Below are 8 crystals of two elements. The columns give their formation energies. These values come from PBEsol calculations in GPAW. The mean atomic mass is not a calculated result. It follows from the formula.

\begin{tabular}{lrrr}
\hline
crystal & structure & formation energy (eV/atom) & mean atomic mass (u) \\
\hline
Ta2B & I4/mcm & -0.56 & 124.2 \\
PtSi & Pmmn & -0.66 & 111.6 \\
CoRu2 & CdI2 type & 0.18 & 87.0 \\
NiMo & WC type & 0.13 & 77.3 \\
GaGe11 & Cm & 0.14 & 72.4 \\
TiSe2 & Pca2\_1 & -0.96 & 68.6 \\
NiP2 & C2/c & -0.43 & 40.2 \\
Mg3Ge & P6\_3/m & -0.09 & 36.4 \\
\hline
\end{tabular}

The highest formation energy belongs to CoRu2, with 0.18 eV/atom. The lowest belongs to TiSe2, with -0.96 eV/atom. No clear link between the mean atomic mass and the formation energy appears in this table.